**Point defects in crystals that contain aluminium: calculated outward shift of the neighbours and maximum shift of a host atom**

This table gathers calculated values of outward shift of the neighbours and maximum shift of a host atom for 11 point defects in crystals that contain aluminium. The calculations used PET-OMat-S and were run in UPET.

| crystal | crystal structure | defect | mean outward shift of neighbours (Å) | max. shift of a host atom (Å) |
|---|---|---|---|---|
| AlTlSeS | R3m | S vacancy, cell of 27 atoms | 0.4 | 0.362 |
| AlGa2In3P6 | P31m | In-on-P antisite (next to 1 Al and 3 In), cell of 36 atoms | 0.2 | 0.389 |
| Al5GaN6 | P31m | Al vacancy (site 2 of 2), cell of 35 atoms | 0.2 | 0.200 |
| Al3AsP2 | P3m1 | As-on-Al antisite (next to 1 As and 3 P), −1.2% biaxial strain in the (0001) plane, cell of 24 atoms | 0.1 | 0.169 |
| Li2VAlO4 | Pmmn | Li vacancy, cell of 31 atoms | 0.1 | 0.145 |
| AlGa3AsP3 | R3m | Ga-on-P antisite, cell of 32 atoms | 0.1 | 0.147 |
| ScAlN2 | P3m1 | N vacancy (next to 3 Al and 1 Sc), cell of 35 atoms | 0.1 | 0.111 |
| Al4Ni | I4/m | Al-on-Ni antisite, cell of 30 atoms | 0.1 | 0.138 |
| Zr3Ti2Al | R32 | Ti vacancy, cell of 23 atoms | 0.0 | 0.218 |
| AlGa3Sb4 | Pm | Ga-on-Al antisite (site 2 of 2), cell of 32 atoms | 0.0 | 0.006 |
| AlP | zinc blende | P vacancy, cell of 53 atoms | 0.0 | 0.045 |

As a general tendency, the outward shift of the neighbours is larger in crystals whose maximum shift of a host atom is larger. The trend does not hold for the Ti vacancy in Zr3Ti2Al and the Li vacancy in Li2VAlO4. Although the Ti vacancy in Zr3Ti2Al has the larger maximum shift of a host atom (0.218 Å versus 0.145 Å), its outward shift of the neighbours of 0.0 Å is smaller than the 0.1 Å of the Li vacancy in Li2VAlO4. The In-on-P antisite in AlGa2In3P6 shows the largest maximum shift of a host atom in the table, at 0.389 Å, while the Ga-on-Al antisite in AlGa3Sb4 shows the smallest, at 0.006 Å.